Calculated densities of states near the Fermi level of crystals that contain nickel

The following values of densities of states near the Fermi level for 9 crystals that contain nickel are calculated, not measured. The calculations used LDA as implemented in Quantum ESPRESSO 7.5. Unlike the other columns, the mean atomic mass is fixed by the formula and was not calculated.

```
crystal      structure  mean atomic mass (u)  DOS within 0.2 eV of the Fermi level (states/eV per atom)
Co2NiSi6         P-3m1                  38.3                                                      0.223
NiHO2             Cmcm                  22.9                                                      0.315
TaNi3           I4/mmm                  89.3                                                      0.355
Ni3PbS4           Pmmm                  63.9                                                      0.451
Ni2Si         P6_3/mmc                  48.5                                                      0.535
TaAlNi2        Heusler                  81.3                                                      0.559
NiSe         NiAs type                  68.8                                                      0.570
NiIrSi    half-Heusler                  93.0                                                      0.775
Ta2Ni           I4/mcm                 140.2                                                      0.996
```

- On the whole, the mean atomic mass tends to be higher where the density of states near the Fermi level is higher.
- The tendency does not hold for Ni2Si and TaNi3. Although Ni2Si has a higher density of states near the Fermi level (0.535 states/eV per atom, against 0.355 states/eV per atom for TaNi3), its mean atomic mass of 48.5 u is lower than the 89.3 u of TaNi3.
- Of the crystals listed, Ta2Ni has the highest density of states near the Fermi level (0.996 states/eV per atom) and Co2NiSi6 the lowest (0.223 states/eV per atom).